Each row of the table is one of 11 films with (001) faces, and the columns give the work function and maximum atomic spin moment. These values were obtained by calculation with PBE in SIESTA. The structures used here were relaxed beforehand with PBEsol, another method.

| crystal | crystal structure | film | work function (eV) | max. spin moment of an atom (μB) |
|---|---|---|---|---|
| Co(001) | Fd-3m | 4.3 Å | 3.95 | 1.8 |
| MnGe(001) | P2_13 | 9.4 Å | 4.16 | 3.1 |
| VO2(001) | P4_2/mnm | 5.6 Å | 4.68 | 1.1 |
| CoRuSi2(001) | P2_1 | 13.7 Å | 4.41 | 0.6 |
| MgMnGe(001) | – | 13 Å, Mg at the surface | 3.02 | 2.1 |
| Ni(001) | fcc | 8.7 Å | 4.69 | 0.7 |
| FeCo(001) | P2/c | 8.0 Å | 3.95 | 3.0 |
| Ni3Pd2(001) | – | 9 Å, Pd at the surface | 5.05 | 0.8 |
| Fe2CoO3(001) | I4/mmm | 12.6 Å | 3.75 | 3.7 |
| Fe(001) | bcc | 12.6 Å | 3.58 | 3.1 |
| MnAl2ReSn2(001) | P-4m2 | 18.3 Å | 4.33 | 2.9 |

A crystal with a larger maximum atomic spin moment will, more often than not, have a smaller work function. Not every pair follows this rule. MnGe(001) has a larger maximum atomic spin moment than MgMnGe(001) (3.1 μB against 2.1 μB), yet its work function is larger: 4.16 eV against 3.02 eV.